This table collects calculated mean nearest-neighbour distance and density for 7 crystals with the rock-salt structure. The calculations used LAK and were carried out in VASP 6.6.1. Mean atomic masses are taken from the chemical formulas, not from the calculations.

```
crystal	mean nearest-neighbour distance (Å)	density (g/cm³)	mean atomic mass (u)
ZnO	2.16	6.7	41
SmO	2.56	8.2	83
ZrP	2.67	5.4	61
AgCl	2.84	5.2	72
YP	2.87	4.2	60
AgBr	2.97	6.0	94
RbI	3.68	3.5	106
```

Of the crystals in the table, RbI has the largest mean nearest-neighbour distance, at 3.68 Å, and ZnO has the smallest mean nearest-neighbour distance, at 2.16 Å. Ranked by mean nearest-neighbour distance, the crystals largely fall in the reverse order in density, but the match is not exact. Compare AgBr and AgCl: the mean nearest-neighbour distance is 2.97 Å for AgBr and 2.84 Å for AgCl, so AgBr has the larger mean nearest-neighbour distance. Its density is nevertheless higher, at 6.0 g/cm³ against 5.2 g/cm³.